Computed elastic constant C44 and elastic constant C12 for crystals that contain aluminium

This entry records the elastic constant C44 and elastic constant C12 of 7 crystals that contain aluminium. The values came from PET-MAD-S 1.6 calculations run in UPET 0.3.1. The mean atomic mass in the table was not calculated in these runs. It follows from the formula.

| crystal | C44 (GPa) | mean atomic mass (u) | C12 (GPa) |
|---|---|---|---|
| AlTlBi2 (P4/mmm) | 14.00 | 162 | 25.07 |
| GaAlSb2 (R3m) | 23.97 | 85 | 31.78 |
| Al5As3P2 (R3m) | 37.42 | 42 | 43.99 |
| AlIn2Sb2N (I-4m2) | 34.10 | 86 | 44.62 |
| AlRh (CsCl type) | 114.06 | 65 | 107.89 |
| ScAlN2 (P3m1) | 69.89 | 25 | 115.57 |
| AlWC2 (P3m1) | 87.56 | 59 | 159.84 |

- The elastic constant C44 ranged from 14.00 GPa for AlTlBi2 up to 114.06 GPa for AlRh.
- Crystals with a higher elastic constant C12 mostly had a higher elastic constant C44 as well.
- One case ran the other way: AlIn2Sb2N, with the higher elastic constant C12 (44.62 GPa against 43.99 GPa for Al5As3P2), had an elastic constant C44 of 34.10 GPa, lower than the 37.42 GPa of Al5As3P2.